# Values of distance to the site's neighbours and change in volume per atom in point defects in crystals that contain sulfur

For 7 point defects in crystals that contain sulfur, the distance to the site's neighbours and change in volume per atom given below were calculated with MACE-MPA-0 using MACE 0.3.16.

| crystal | crystal structure | defect | mean distance to neighbours (Å) | change in volume (%) |
|---|---|---|---|---|
| In4CdP4S | R3m | Al-doped, cell of 40 atoms | 2.437 | -1.4 |
| AlInS3 | P6_3/mmc | 12.5% Sn | 2.669 | 0.3 |
| In2Ag2Se3S | C2 | O-doped, cell of 32 atoms | 2.270 | -2.9 |
| Rb2GeS3 | C2/m | 5.56% N | 1.742 | -1.5 |
| Zn5HgSeS5 | P3m1 | Cl-doped, cell of 48 atoms | 2.614 | 0.4 |
| Pb2TeS | R-3m | 14.3% Se, −1.5% biaxial strain in the (0001) plane | 3.100 | 0.4 |
| Ti6SeS5 | P-6m2 | 20% Te | 2.772 | 6.0 |

- A larger change in volume per atom tends to go with a larger distance to the site's neighbours, although not in every case.
- Take Rb2GeS3 with 5.56% N and O-doped In2Ag2Se3S. The change in volume per atom of Rb2GeS3 with 5.56% N is larger, -1.5 % against -2.9 %, but its distance to the site's neighbours, 1.742 Å, is smaller than that of O-doped In2Ag2Se3S, 2.270 Å.
- The change in volume per atom ranges from -2.9 % for O-doped In2Ag2Se3S to 6.0 % for Ti6SeS5 with 20% Te.